The table below lists the minimum optical phonon frequency, maximum zone-centre phonon frequency without LO shift and volume per atom of 9 crystals that contain aluminium, all calculated with PET-MAD-S 1.6 in UPET 0.3.1.

| crystal | structure | min. optical phonon at Γ (cm⁻¹) | max. phonon at Γ, no LO shift (cm⁻¹) | volume per atom (Å³) |
|---|---|---|---|---|
| La2ScAlO6 | P4/mmm | -72.80 | 733.9 | 12.0 |
| YAl4BN6 | P3m1 | -68.88 | 1137.0 | 10.8 |
| Al3In2AsP4 | R3m | 43.66 | 467.4 | 23.0 |
| AlGa4Sb5 | Imm2 | 46.75 | 315.9 | 29.0 |
| Al3InN4 | P3m1 | 99.23 | 816.4 | 11.6 |
| Al3Cu | Cu3Au type | 114.41 | 363.9 | 14.5 |
| Al2PtRu | P4/mmm | 139.09 | 338.1 | 13.7 |
| Al2Cu | CdI2 type | 157.24 | 350.1 | 14.2 |
| GaAl3N4 | Pmm2 | 188.80 | 760.9 | 10.7 |

No crystal in the table exceeds the volume per atom of AlGa4Sb5, which is 29.0 Å³, and none falls below that of GaAl3N4, which is 10.7 Å³. The volume per atom and the maximum zone-centre phonon frequency without LO shift broadly move in opposite directions: the crystals with a larger volume per atom are, for the most part, those with a lower maximum zone-centre phonon frequency without LO shift.

Compare Al3In2AsP4 with Al2PtRu: Al3In2AsP4 has the larger volume per atom, 23.0 Å³ as against 13.7 Å³, and yet its maximum zone-centre phonon frequency without LO shift (467.4 cm⁻¹) is higher than that of Al2PtRu (338.1 cm⁻¹). Of the crystals listed, 3 contain nitrogen. Their mean volume per atom is 11.0 Å³, against 17.7 Å³ for the others. Compare YAl4BN6 and GaAl3N4. Their volumes per atom are nearly equal (10.8 Å³ and 10.7 Å³), whereas the maximum zone-centre phonon frequency without LO shift is 1137.0 cm⁻¹ for the one and 760.9 cm⁻¹ for the other. If any of the tabulated phonon frequencies is negative, we conclude that the structure is not stable in this form, since a negative value here represents an imaginary frequency.